# A table of mean nearest-neighbour distance and minimum direct gap for crystals of two elements

Using the unnamed code with r2SCAN+D3(BJ), we calculated the mean nearest-neighbour distance and minimum direct gap of 14 crystals of two elements. The results are tabulated here.

```
crystal,mean nearest-neighbour distance (Å),minimum direct gap (eV)
Sb2Te3 (C2/m),2.846,0.46
HfSe2 (R-3m),2.668,1.75
ZrSe2 (I4_1/amd),2.659,0.44
Ga2S3 (R-3m),2.391,0.97
Ta2S5 (C2/c),2.310,0.69
NbCl5 (P2_1/c),2.288,2.44
Nb2S5 (Pmmn),2.256,1.09
Y2O3 (Ia-3),2.245,4.73
GeS2 (P4_2/nmc),2.235,1.77
Sn3N4 (P6_3/m),2.025,0.59
BeCl2 (Ibam),2.025,7.33
CBr4 (C2/c),1.945,3.03
SiC (zinc blende),1.880,5.06
Nb2O5 (Pmmn),1.855,3.42
```

In general, mean nearest-neighbour distance falls as minimum direct gap rises in this set. For NbCl5 and Sn3N4, the trend is reversed: 2.44 eV against 0.59 eV in minimum direct gap, but 2.288 Å against 2.025 Å in mean nearest-neighbour distance, so the mean nearest-neighbour distance of NbCl5 is larger. Across the set, minimum direct gap spans 0.44 eV (ZrSe2) to 7.33 eV (BeCl2).